Each of the 17 indium-doped crystals in the table was calculated with SevenNet-l3i5+D3(BJ) in SevenNet 0.13.0, and the columns give the resulting change in volume per atom, distance to the site's neighbours and substitution energy.

| crystal | crystal structure | defect | change in volume (%) | mean distance to neighbours (Å) | substitution energy (eV) |
|---|---|---|---|---|---|
| SnSe2 | CdI2 type | In-doped, cell of 27 atoms | -0.87 | 2.76 | 0.092 |
| Cd3Hg3Te4Se2 | P3m1 | In-doped, cell of 36 atoms | 0.39 | 2.74 | 0.186 |
| Sb2AsS2 | C2/m | In-doped, cell of 30 atoms | -0.64 | 2.70 | -0.059 |
| CdCu2SiSe4 | I-4 | In-doped, cell of 32 atoms | 0.21 | 2.63 | 0.184 |
| GaAs | zinc blende | In-doped, cell of 54 atoms | 0.86 | 2.60 | 0.381 |
| HfSiO4 | I4_1/amd | In-doped, cell of 36 atoms | 1.15 | 2.27 | 8.257 |
| ScAlO3 | R32 | In-doped, cell of 40 atoms | 2.60 | 2.17 | 3.750 |
| ZrHfO4 | P-4m2 | In-doped, cell of 24 atoms | 0.80 | 2.16 | 7.630 |
| Ba2ZrSnO6 | P4/mmm | In-doped, cell of 40 atoms | 0.99 | 2.16 | 1.716 |
| GeSnO4 | P-42_1m | In-doped, cell of 24 atoms | 1.01 | 2.13 | 2.017 |
| La2MgGeO6 | R-3 | In-doped, cell of 40 atoms | 3.59 | 2.12 | 2.793 |
| Si3Ge2SnN8 | C2 | In-doped, cell of 28 atoms | 4.88 | 2.10 | 4.489 |
| MgZn3O4 | I-42m | In-doped, cell of 32 atoms | 2.10 | 2.09 | 0.595 |
| MgZnO2 | Cm | In-doped, cell of 36 atoms | 1.67 | 2.09 | 0.580 |
| Si2GeSnO8 | Cmmm | In-doped, cell of 48 atoms | 2.48 | 2.09 | 1.782 |
| Si5GeN8 | Pm | In-doped, cell of 28 atoms | 5.82 | 2.02 | 6.329 |
| ZrHfGe2O8 | I-4m2 | In-doped, cell of 36 atoms | 2.84 | 1.99 | 3.753 |

The distance to the site's neighbours ranges from 1.99 Å for In-doped ZrHfGe2O8 to 2.76 Å for In-doped SnSe2. In this table, the change in volume per atom tends to fall as the distance to the site's neighbours rises. Against this tendency, In-doped ScAlO3 combines a larger distance to the site's neighbours than In-doped GeSnO4 (2.17 Å against 2.13 Å) with a change in volume per atom that is larger (2.60 % against 1.01 %). A further exception is In-doped La2MgGeO6, which has a larger distance to the site's neighbours than In-doped MgZn3O4 (2.12 Å against 2.09 Å) but a larger change in volume per atom (3.59 % against 2.10 %). In distance to the site's neighbours, In-doped Si3Ge2SnN8 and In-doped MgZn3O4 are close, at 2.10 Å and 2.09 Å, yet in change in volume per atom they are well apart, at 4.88 % and 2.10 %.